**Crystals that contain phosphorus compared by density, density of states near the Fermi level, formation energy and volume per atom**

The 10 crystals that contain phosphorus in the table below are compared by their density, density of states near the Fermi level, formation energy and volume per atom. Every entry is a calculated value, obtained with PBEsol as implemented in VASP.

| crystal | density (g/cm³) | DOS within 0.2 eV of the Fermi level (states/eV per atom) | formation energy (eV/atom) | volume per atom (Å³) |
|---|---|---|---|---|
| NiP4C3 (I-42m) | 4.0 | 0.044 | 0.34 | 11.205 |
| CrGaP (P-62m) | 6.6 | 0.786 | −0.09 | 12.764 |
| InBPN (Cm) | 5.3 | 0.176 | 0.04 | 13.261 |
| NbMnP2 (P-3m1) | 6.3 | 0.553 | −0.81 | 13.869 |
| TaVMoP3 (P-6) | 8.2 | 0.474 | −0.89 | 14.190 |
| MoAsP (Cm) | 7.2 | 0.279 | −0.44 | 15.460 |
| In2B3P5 (Imm2) | 4.3 | 0.038 | −0.04 | 16.033 |
| Hg3SbP (Pmm2) | 9.3 | 0.348 | 0.25 | 26.869 |
| AlIn3Bi2P2 (R3m) | 5.9 | 0.160 | 0.01 | 29.748 |
| CsKCa2P2 (Pmmm) | 2.5 | 0.313 | −0.56 | 34.809 |

The volume per atom does not appear to follow the formation energy in any recognisable way here.